### Volume per atom and density of states near the Fermi level of crystals of two elements

The table lists the volume per atom and density of states near the Fermi level of 9 crystals of two elements. All values were calculated with PBEsol in the unnamed plane-wave code.

\begin{tabular}{lrrr}
\hline
crystal & structure & volume per atom (Å³) & DOS within 0.2 eV of the Fermi level (states/eV per atom) \\
\hline
Th2Si & I4/mcm & 26.00 & 0.7 \\
Th2Pd & I4/mcm & 25.48 & 1.1 \\
GePb & I-4m2 & 24.94 & 0.5 \\
MgAu & P4/nmm & 18.05 & 0.3 \\
LaIr5 & P6/mmm & 17.48 & 1.3 \\
Ti3Pt & Pm-3n & 15.45 & 1.2 \\
Pt4Os & R-3m & 14.79 & 1.2 \\
CuIr & R-3m & 12.94 & 1.1 \\
Cu8W & I4/mmm & 11.96 & 0.5 \\
\hline
\end{tabular}

For volume per atom, Th2Si stands at the top with 26.00 Å³. Cu8W stands at the bottom with 11.96 Å³. We find no clear link between volume per atom and density of states near the Fermi level in these crystals.